### Calculated formation energy, density, net spin moment per atom and mean nearest-neighbour distance of crystals of three elements

For 11 crystals of three elements, the formation energy, density, net spin moment per atom and mean nearest-neighbour distance were calculated with PBEsol, using the unnamed code. The results are given in the table below.

\begin{tabular}{lrrrr}
\hline
crystal & formation energy (eV/atom) & density (g/cm³) & net moment per atom (μB) & mean nearest-neighbour distance (Å) \\
\hline
Zr2V3N5 (R-3m) & -1.382 & 6.90 & 0.000 & 2.1166 \\
Hf3VO8 (P-4m2) & -3.139 & 9.42 & 0.083 & 2.0207 \\
Ta5V5N12 (P321) & -1.217 & 10.12 & 0.086 & 2.0499 \\
ThCo2As2 (P4/nmm) & -0.859 & 10.51 & 0.123 & 2.4925 \\
LiVSe2 (R-3m) & -0.877 & 5.03 & 0.500 & 2.5795 \\
Ti2Al3Co3 (R3m) & 0.051 & 5.30 & 0.541 & 2.5676 \\
Ta3Nb3Fe7 (R3m) & -0.206 & 11.47 & 0.585 & 2.5370 \\
Ni6PdPt (P4/mmm) & -0.015 & 11.69 & 0.609 & 2.5407 \\
Co2Ni5Pt (I4/mmm) & -0.005 & 11.33 & 0.894 & 2.5035 \\
Fe3Ni8Pt (Pmmm) & -0.097 & 10.41 & 1.155 & 2.4690 \\
Mn2ZnS3 (C2/c) & -0.473 & 4.81 & 1.465 & 2.4867 \\
\hline
\end{tabular}

The formation energy broadly follows the net spin moment per atom: where the net spin moment per atom is larger, the formation energy is mostly higher too. An exception is found in Mn2ZnS3 and Ti2Al3Co3: although the net spin moment per atom of Mn2ZnS3 is larger (1.465 μB against 0.541 μB), its formation energy is lower than that of Ti2Al3Co3 (-0.473 eV/atom against 0.051 eV/atom).